# Ionisation energy and net spin moment per atom for a set of films that contain oxygen

For 6 films that contain oxygen I computed ionisation energy and net spin moment per atom at the r2SCAN+rVV10 level in the unnamed code. The table gives the values. Before these calculations, I had relaxed the crystal structures with r2SCAN.

<table>
<tr><th>crystal</th><th>crystal structure</th><th>film</th><th>ionisation energy (eV)</th><th>net moment per atom (μB)</th></tr>
<tr><td>NbNiO4(001)</td><td>P2/c</td><td>7.5 Å</td><td>7.3</td><td>0.167</td></tr>
<tr><td>CrIn2TeO8(010)</td><td>Cmmm</td><td>3.4 Å</td><td>6.4</td><td>0.167</td></tr>
<tr><td>Mg4NiO5(100)</td><td>C2/m</td><td>17.1 Å</td><td>4.3</td><td>0.200</td></tr>
<tr><td>NbVO4(110)</td><td>I4_1md</td><td>9.4 Å</td><td>5.7</td><td>0.333</td></tr>
<tr><td>Ba2FeBiO6(110)</td><td>Fm-3m</td><td>8.7 Å</td><td>5.1</td><td>0.367</td></tr>
<tr><td>TaCrO4(110)</td><td>I4_1md</td><td>7.0 Å</td><td>6.8</td><td>0.500</td></tr>
</table>

Within this set, the ionisation energy does not follow the net spin moment per atom in any recognizable manner.